**Table: maximum atomic spin moment and density of states near the Fermi level, crystals of three elements**

Table of maximum atomic spin moment and density of states near the Fermi level, calculated with RPBE in the unnamed code, covering 7 crystals of three elements. Geometries: taken from a prior relaxation with PBEsol.

| crystal | structure | max. spin moment of an atom (μB) | DOS within 0.2 eV of the Fermi level (states/eV per atom) |
|---|---|---|---|
| CoNi2Pt | Cmmm | 1.9 | 1.328 |
| Fe2NiRu | P4/mmm | 2.3 | 1.218 |
| FeNi2Pt | Cmmm | 3.0 | 1.017 |
| MnNi2Pt | Cmmm | 3.5 | 0.817 |
| LaMnZn2 | P4/mmm | 3.4 | 0.760 |
| MnCuF4 | Cmmm | 3.7 | 0.448 |
| MnCrF4 | Cmmm | 4.1 | 0.322 |

Of all entries, CoNi2Pt shows the highest density of states near the Fermi level (1.328 states/eV per atom) and MnCrF4 the lowest (0.322 states/eV per atom). Most crystals with a larger maximum atomic spin moment have a lower density of states near the Fermi level, but the trend is not strict. The trend fails for MnNi2Pt and LaMnZn2. Although the maximum atomic spin moment of MnNi2Pt is larger (3.5 μB, against 3.4 μB), its density of states near the Fermi level is higher, at 0.817 states/eV per atom against 0.760 states/eV per atom.